For 19 crystals of space group P6_3/mmc that contain tin I calculated the volume per atom, formation energy and density with MACE-MPA-0, using MACE 0.3.16, and collected the results below.

```json
[
  {"crystal": "InSn2N", "volume per atom (Å³)": 21.781, "formation energy (eV/atom)": 0.3081, "density (g/cm³)": 6.98},
  {"crystal": "AlSn", "volume per atom (Å³)": 28.968, "formation energy (eV/atom)": 0.2280, "density (g/cm³)": 4.18},
  {"crystal": "CoCuSn", "volume per atom (Å³)": 14.459, "formation energy (eV/atom)": 0.1331, "density (g/cm³)": 9.23},
  {"crystal": "Ta2Sn", "volume per atom (Å³)": 18.994, "formation energy (eV/atom)": 0.1325, "density (g/cm³)": 14.01},
  {"crystal": "Cu3Sn", "volume per atom (Å³)": 14.501, "formation energy (eV/atom)": 0.0057, "density (g/cm³)": 8.86},
  {"crystal": "Ag3Sn", "volume per atom (Å³)": 19.523, "formation energy (eV/atom)": -0.0234, "density (g/cm³)": 9.41},
  {"crystal": "Mg3Sn", "volume per atom (Å³)": 22.774, "formation energy (eV/atom)": -0.1136, "density (g/cm³)": 3.49},
  {"crystal": "LiCdSn", "volume per atom (Å³)": 22.758, "formation energy (eV/atom)": -0.1853, "density (g/cm³)": 5.79},
  {"crystal": "Ti2Sn", "volume per atom (Å³)": 18.198, "formation energy (eV/atom)": -0.3416, "density (g/cm³)": 6.52},
  {"crystal": "SrSnPb", "volume per atom (Å³)": 34.572, "formation energy (eV/atom)": -0.4112, "density (g/cm³)": 6.62},
  {"crystal": "SrAlSn", "volume per atom (Å³)": 28.709, "formation energy (eV/atom)": -0.4488, "density (g/cm³)": 4.50},
  {"crystal": "SrInSn", "volume per atom (Å³)": 31.289, "formation energy (eV/atom)": -0.5160, "density (g/cm³)": 5.68},
  {"crystal": "CeNiSn", "volume per atom (Å³)": 21.757, "formation energy (eV/atom)": -0.5288, "density (g/cm³)": 8.08},
  {"crystal": "SrGaSn", "volume per atom (Å³)": 28.444, "formation energy (eV/atom)": -0.5591, "density (g/cm³)": 5.37},
  {"crystal": "LaNiSnH2", "volume per atom (Å³)": 14.911, "formation energy (eV/atom)": -0.6292, "density (g/cm³)": 7.09},
  {"crystal": "Ca2Sn", "volume per atom (Å³)": 30.203, "formation energy (eV/atom)": -0.6456, "density (g/cm³)": 3.64},
  {"crystal": "Hf2SnC", "volume per atom (Å³)": 17.437, "formation energy (eV/atom)": -0.8275, "density (g/cm³)": 11.61},
  {"crystal": "SnO2", "volume per atom (Å³)": 30.027, "formation energy (eV/atom)": -1.3570, "density (g/cm³)": 2.78},
  {"crystal": "Ba3Nb2SnO9", "volume per atom (Å³)": 17.070, "formation energy (eV/atom)": -2.7135, "density (g/cm³)": 5.58}
]
```

Crystals with a larger volume per atom mostly have a lower density, though not in every case. Compare SrSnPb and Mg3Sn: SrSnPb has a volume per atom of 34.572 Å³ and Mg3Sn one of 22.774 Å³, so SrSnPb has the larger volume per atom. Its density is higher, though: 6.62 g/cm³ for SrSnPb, 3.49 g/cm³ for Mg3Sn. Why is SrSnPb denser than Mg3Sn when its atoms take up more room? Its atoms are heavier on average, 137.8 u compared with 47.9 u. Since density is the mean atomic mass divided by the volume per atom, that is enough to explain it. SrSnPb has the largest volume per atom in the table at 34.572 Å³, and CoCuSn the smallest at 14.459 Å³.